Maximum zone-centre phonon frequency without LO shift and minimum optical phonon frequency in crystals that contain selenium

The following table gives maximum zone-centre phonon frequency without LO shift and minimum optical phonon frequency for 15 crystals that contain selenium. Each value is a calculated one. The method is r2SCAN+D3(BJ)-ATM, and the program is the unnamed code.

| crystal | structure | max. phonon at Γ, no LO shift (cm⁻¹) | min. optical phonon at Γ (cm⁻¹) |
|---|---|---|---|
| Mo4Te3Se5 | Pm | 335.8 | 22.1 |
| Cd4SeS3 | P3m1 | 297.4 | 29.3 |
| Zn4SeS3 | P3m1 | 342.6 | 49.7 |
| Al4Se3S | P3m1 | 473.3 | 20.8 |
| GaSe | R3m | 309.6 | 59.4 |
| Zn2SeS | P3m1 | 338.2 | 46.5 |
| WMoSe4 | Pmmn | 343.5 | 21.7 |
| GeSeS | P3m1 | 364.4 | 149.5 |
| WMoSe4 | P-6m2 | 354.7 | 22.0 |
| H16Se2C11 | P-1 | 3115.7 | 34.3 |
| WSeS | Pm | 424.5 | 21.4 |
| AlGaSe5 | I-4 | 386.1 | 93.1 |
| HfSeS | P3m1 | 305.8 | 115.1 |
| W3SeS5 | Cm | 430.4 | 131.8 |
| La4Se3N2 | Pnnm | 510.0 | 34.0 |

H16Se2C11 has the highest maximum zone-centre phonon frequency without LO shift in the table, 3115.7 cm⁻¹. Cd4SeS3 has the lowest, 297.4 cm⁻¹. The minimum optical phonon frequency and the maximum zone-centre phonon frequency without LO shift appear unrelated in this table.